**Debye temperature and Young's modulus in a set of crystals that contain arsenic**

The table below gives the Debye temperature and Young's modulus of 10 crystals that contain arsenic, calculated with PBEsol in the unnamed plane-wave code.

| crystal | structure | elastic Debye temperature (K) | Young's modulus (GPa) |
|---|---|---|---|
| Sc2AsS | R-3m | 476 | 158.5 |
| CaAlAsO | P6_3mc | 434 | 107.4 |
| AlIn5As2P4 | Cm | 294 | 83.2 |
| AlIn2SbAs2 | Cm | 250 | 70.0 |
| Sc6AsN5 | P31m | 411 | 94.4 |
| Al2CuAsSe2 | I-4m2 | 318 | 83.1 |
| Mg2GeSnAsP3 | P1 | 317 | 69.9 |
| CdSnAsP | I2_12_12_1 | 250 | 69.4 |
| AlIn5Sb3As3 | P3m1 | 221 | 60.4 |
| MgSiAs2 | I-42d | 319 | 70.8 |

At 158.5 GPa, the Young's modulus of Sc2AsS exceeds that of every other entry, and at 60.4 GPa, the Young's modulus of AlIn5Sb3As3 is below all the rest. Crystals with a higher Debye temperature tend, on the whole, to have a higher Young's modulus as well. MgSiAs2 and AlIn5As2P4 illustrate an exception: the Debye temperature of MgSiAs2 (319 K) is higher than that of AlIn5As2P4 (294 K), but the Young's modulus of MgSiAs2 (70.8 GPa) is lower than that of AlIn5As2P4 (83.2 GPa).